Density and mean nearest-neighbour distance in a set of crystals that contain palladium

Here we have calculated the density and mean nearest-neighbour distance for 12 crystals that contain palladium, using r2SCAN as the method and VASP 6.6.1 as the program, and collected the results in a table. The mean atomic mass is listed only for comparison, since it can be found from the formula without any calculation.

```
crystal      structure  density (g/cm³)  mean nearest-neighbour distance (Å)  mean atomic mass (u)
PdPtSi           I-4m2            11.86                                2.465                   110
Ni3PdB2             Pm             8.34                                2.042                    51
CaPdS2O           Cmcm             4.29                                2.195                    45
TiPd         CsCl type             8.14                                2.734                    77
Zr2HfPdSi4          Pm             7.00                                2.537                    72
SrPdO2          P4/mmm             6.63                                2.188                    57
Pd4SeS7             R3             5.70                                2.208                    61
PdP2              Pa-3             5.92                                2.248                    56
CoNi2Pd3          Amm2            10.41                                2.554                    83
Rb2PdCl4        P4/mmm             3.05                                2.619                    60
VPdPt             Pmmn            13.64                                2.674                   117
Sr2Au3PdGe4       C222             9.19                                2.740                   116
```

The mean atomic mass and the density generally go up together here: where the mean atomic mass is higher, the density is usually higher too. An exception can be found in Pd4SeS7 and Ni3PdB2. With 61 u, Pd4SeS7 has a higher mean atomic mass than Ni3PdB2 with 51 u, yet its density (5.70 g/cm³) is lower than the density of Ni3PdB2 (8.34 g/cm³). Why is Pd4SeS7 less dense than Ni3PdB2 even though its atoms are heavier? Density is the mean atomic mass divided by the volume per atom, and each atom of Pd4SeS7 occupies 17.71 Å³, against 10.09 Å³ in Ni3PdB2. The larger volume per atom accounts for the lower density. Another case worth looking at is Rb2PdCl4, whose mean atomic mass of 60 u is higher than the 56 u of PdP2, while its density of 3.05 g/cm³ is nevertheless lower than the 5.92 g/cm³ we find for PdP2. The atoms of Rb2PdCl4 weigh more than those of PdP2, yet Rb2PdCl4 is less dense. The explanation lies in the space they occupy: each atom of Rb2PdCl4 has 32.56 Å³, while in PdP2 it has 15.75 Å³. Since density is mean atomic mass over volume per atom, the extra room outweighs the extra mass. If we sort the table by density, VPdPt comes out on top with 13.64 g/cm³, and Rb2PdCl4 sits at the bottom with 3.05 g/cm³. Calculations like these cannot tell us whether every one of these crystals can actually be made, and some of them exist only on paper.